# The volume per atom, Grüneisen parameter, shear modulus and linear thermal expansion coefficient at 300 K of crystals that contain antimony

The table below lists the volume per atom, Grüneisen parameter, shear modulus and linear thermal expansion coefficient at 300 K of 10 crystals that contain antimony. I calculated all values with PBEsol in VASP.

| crystal | structure | volume per atom (Å³) | Grüneisen parameter at 300 K | shear modulus (GPa) | linear thermal expansion at 300 K (×10⁻⁶/K) |
|---|---|---|---|---|---|
| PtSb | NiAs type | 20.563 | 2.228 | 36 | 10.4 |
| Mg4AgPd3Sb4 | P-43m | 20.994 | 1.755 | 32 | 13.4 |
| Mg6SbAs3 | Cm | 22.215 | 1.656 | 22 | 18.2 |
| Mg4Ag3AuSb4 | P-43m | 22.524 | 1.844 | 22 | 15.6 |
| YAgSb2 | P4/nmm | 23.450 | 1.850 | 38 | 14.5 |
| Ga2SbAs | R3m | 25.649 | 0.818 | 35 | 7.1 |
| Al2GaSb2P | Cm | 25.804 | 0.495 | 34 | 3.9 |
| AlSb | wurtzite | 29.318 | 0.432 | 28 | 3.5 |
| La4Sb3P | Pm-3m | 31.923 | 1.734 | 34 | 11.9 |
| InSb | wurtzite | 34.653 | 0.525 | 20 | 4.8 |

As a tendency, the linear thermal expansion coefficient at 300 K and the Grüneisen parameter rise together in this table. Compare Mg6SbAs3 with PtSb. Although Mg6SbAs3 has the larger linear thermal expansion coefficient at 300 K, 18.2 ×10⁻⁶/K against 10.4 ×10⁻⁶/K, its Grüneisen parameter of 1.656 is smaller than that of PtSb, 2.228.